### Crystals that contain silicon: formation energy and volume per atom

Listed below are 13 crystals that contain silicon together with their formation energy and volume per atom. All values were obtained from PBEsol calculations performed in VASP.

```
crystal,structure,formation energy (eV/atom),volume per atom (Å³)
Si6Ge3Sn7,Pm,0.1527,26.4
Si4Ge5Sn,Imm2,0.0488,22.6
NiPd2Si6,Immm,-0.3356,14.9
TiNi2PtSi8,Cmmm,-0.3600,14.5
Ni7Si2Ge2,P3m1,-0.4117,11.6
Co2Pd3Si10,I4/mmm,-0.4154,14.3
LaRu3SiGe,P6_3/mmc,-0.5323,16.7
Ta2MoSi6,I4/mmm,-0.5347,14.0
HfTi3Si2Ge2,Fmmm,-0.5377,15.6
NiPt3Si4,P2_1/m,-0.6968,14.1
Ti2TaSiC2,P3m1,-0.8553,12.1
ZrSiGe2O6,P4/mmm,-1.9478,11.6
HfSiGe2O8,C2/m,-2.4366,9.7
```

A larger volume per atom goes, for most of the crystals, with a higher formation energy. The tendency does not hold for HfTi3Si2Ge2 and Ni7Si2Ge2. Although the volume per atom of HfTi3Si2Ge2 is larger (15.6 Å³ compared with 11.6 Å³), its formation energy, -0.5377 eV/atom, is lower than that of Ni7Si2Ge2, -0.4117 eV/atom. Values of the volume per atom lie between 9.7 Å³, for HfSiGe2O8, and 26.4 Å³, for Si6Ge3Sn7.